Progress table: c/a ratio and lattice parameter a of crystals of the 2H-MoS2 type

The table below lists the c/a ratio and lattice parameter a I have calculated so far for 11 crystals of the 2H-MoS2 type, using PBEsol in the unnamed code. The mean atomic mass in the table is not a calculated result. It follows directly from the formula of each crystal.

| crystal | c/a | mean atomic mass (u) | a (Å) |
|---|---|---|---|
| SnSe2 | 3.00 | 92.2 | 3.770 |
| PtSe2 | 3.06 | 117.7 | 3.505 |
| GeS2 | 3.07 | 45.6 | 3.382 |
| SiSe2 | 3.21 | 62.0 | 3.440 |
| HgI2 | 3.33 | 151.5 | 4.071 |
| SiS2 | 3.56 | 30.7 | 3.179 |
| MoS2 | 3.77 | 53.4 | 3.109 |
| WS2 | 3.78 | 82.7 | 3.115 |
| MoSe2 | 3.83 | 84.6 | 3.228 |
| WSe2 | 3.84 | 113.9 | 3.231 |
| MoTe2 | 3.88 | 117.0 | 3.434 |

HgI2 comes out with the largest lattice parameter a in the table, 4.071 Å, while the smallest lattice parameter a, 3.109 Å, belongs to MoS2. As far as I can see, the lattice parameter a tends to follow the mean atomic mass: where the mean atomic mass is higher, the lattice parameter a is usually larger too. I note an exception in WS2 compared with GeS2: its mean atomic mass is higher (82.7 u versus 45.6 u), while its lattice parameter a is smaller (3.115 Å versus 3.382 Å).